**Net spin moment per atom and mean nearest-neighbour distance across crystals that contain bromine**

Below you'll find 11 crystals that contain bromine with their net spin moment per atom and mean nearest-neighbour distance. These are calculated values. The method was r2SCAN+rVV10, run in the unnamed code.

```
crystal	net moment per atom (μB)	mean nearest-neighbour distance (Å)
MnBrN (P-6m2)	1.33	2.11
FeBr2 (CdI2 type)	1.33	2.60
CrBr2 (C2/m)	1.33	2.54
CrSBr (Pmmn)	1.00	2.43
CoBr2 (CdI2 type)	1.00	2.58
Sr3Fe2Br2O5 (I4/mmm)	0.79	2.31
CrBr3 (R-3)	0.75	2.50
NiBr2 (R-3m)	0.67	2.54
CrCuBr4 (P2/m)	0.50	2.54
FeBr3 (R-3)	0.00	2.53
MnBr2 (R-3m)	0.00	2.68
```

The mean nearest-neighbour distance ranges from 2.11 Å for MnBrN to 2.68 Å for MnBr2. In this set, the mean nearest-neighbour distance doesn't follow the net spin moment per atom in any clear direction.